What follows is a table of density, mean nearest-neighbour distance and formation energy for 8 crystals that contain silicon, computed with PBEsol in VASP 6.6.1. The column for mean atomic mass doesn't depend on the calculations at all, only on the formula.

| crystal | structure | density (g/cm³) | mean nearest-neighbour distance (Å) | formation energy (eV/atom) | mean atomic mass (u) |
|---|---|---|---|---|---|
| Si5Ge5C2 | Pm | 4.162 | 2.17 | 0.3598 | 44.0 |
| InSi | zinc blende | 4.372 | 2.60 | 0.4921 | 71.5 |
| Si2Ge7Sn3 | Cm | 5.112 | 2.48 | 0.0844 | 76.7 |
| CoNiPd2Si8 | Pmmm | 5.425 | 2.35 | -0.4094 | 46.3 |
| ZnIn6SiN8 | Pm | 6.458 | 2.02 | -0.1399 | 55.9 |
| Si3Pb3N8 | R3 | 7.575 | 1.84 | 0.1126 | 58.4 |
| Pt2Ru2Si3Ge | Pm | 10.858 | 2.42 | -0.6486 | 93.6 |
| NiPt4Mo2Si5 | Pm | 11.234 | 2.42 | -0.5326 | 97.6 |

There is a tendency for formation energy and density to move in opposite directions: where the formation energy is higher, the density is usually lower. An exception shows up with Si3Pb3N8, whose formation energy of 0.1126 eV/atom is higher than that of CoNiPd2Si8 (-0.4094 eV/atom). Its density, 7.575 g/cm³, is nonetheless higher than the 5.425 g/cm³ of CoNiPd2Si8.